### Crystals that contain lead, Debye temperature, Poisson's ratio and shear modulus

Calculated values of the Debye temperature, Poisson's ratio and shear modulus follow for 13 crystals that contain lead. The method is PBEsol, and the program is GPAW.

| crystal | elastic Debye temperature (K) | Poisson's ratio | shear modulus (GPa) |
|---|---|---|---|
| Zn3Pb (Cu3Au type) | 105.42 | 0.45 | 6.1 |
| ZnNi2Pb (Heusler) | 181.04 | 0.43 | 19.1 |
| CaPbBi2 (P4/mmm) | 119.03 | 0.39 | 11.2 |
| Pd6SnPb (Fm-3m) | 291.68 | 0.34 | 60.4 |
| CdPbSe2 (Pmn2_1) | 168.97 | 0.34 | 17.1 |
| CdPbAs2 (I-42d) | 185.04 | 0.33 | 19.4 |
| LiPb (CsCl type) | 158.77 | 0.33 | 14.4 |
| Nb6SiPb (Pm-3) | 364.83 | 0.32 | 76.1 |
| CsPbI3 (cubic perovskite) | 113.08 | 0.31 | 7.6 |
| BaSrPb4 (P2/m) | 141.94 | 0.29 | 16.2 |
| Sr2SnPbO6 (Fm-3m) | 435.39 | 0.28 | 70.6 |
| Pb4TeSe3 (Cmmm) | 199.75 | 0.26 | 29.2 |
| SnPb3Te4 (Cmmm) | 196.10 | 0.24 | 28.6 |

Crystals with a higher Debye temperature mostly have a higher shear modulus as well. LiPb and BaSrPb4 run against this tendency. LiPb has the higher Debye temperature, 158.77 K against 141.94 K, but its shear modulus, 14.4 GPa, is lower than the 16.2 GPa of BaSrPb4. In the table, Nb6SiPb has the highest shear modulus, at 76.1 GPa, and Zn3Pb has the lowest shear modulus, at 6.1 GPa. Mean shear modulus: 53.2 GPa for the 3 crystals that contain tin, 21.6 GPa for the rest.